**Calculated band gap and effective hole mass of sheets that contain tellurium**

This table contains 8 sheets that contain tellurium. Their band gap and effective hole mass were computed with LDA in GPAW. The structures used had been relaxed beforehand with rev-vdW-DF2.

| crystal | form | band gap (eV) | hole mass (mₑ) |
|---|---|---|---|
| WTeSe | single layer | 1.37 | 0.452 |
| Ge4TeSeS2 | single layer | 1.11 | 0.412 |
| As4Te3S3 | single layer | 0.94 | 0.307 |
| Sn4Te2SeS | single layer | 0.58 | 0.338 |
| MoTeSe | 3 layers | 0.48 | 0.798 |
| Ge2TeSe | 3 layers | 0.43 | 0.289 |
| Sn2TeSe | single layer | 0.41 | 0.096 |
| ZnSnTe2 | 2 layers | 0.34 | 0.171 |

Among the crystals listed, MoTeSe has the largest effective hole mass, at 0.798 mₑ, and Sn2TeSe the smallest, at 0.096 mₑ. Crystals with a larger band gap tend to have a larger effective hole mass as well. The tendency is not followed by Ge4TeSeS2 and MoTeSe. Although the band gap of Ge4TeSeS2 is larger (1.11 eV against 0.48 eV), its effective hole mass is smaller than that of MoTeSe (0.412 mₑ against 0.798 mₑ).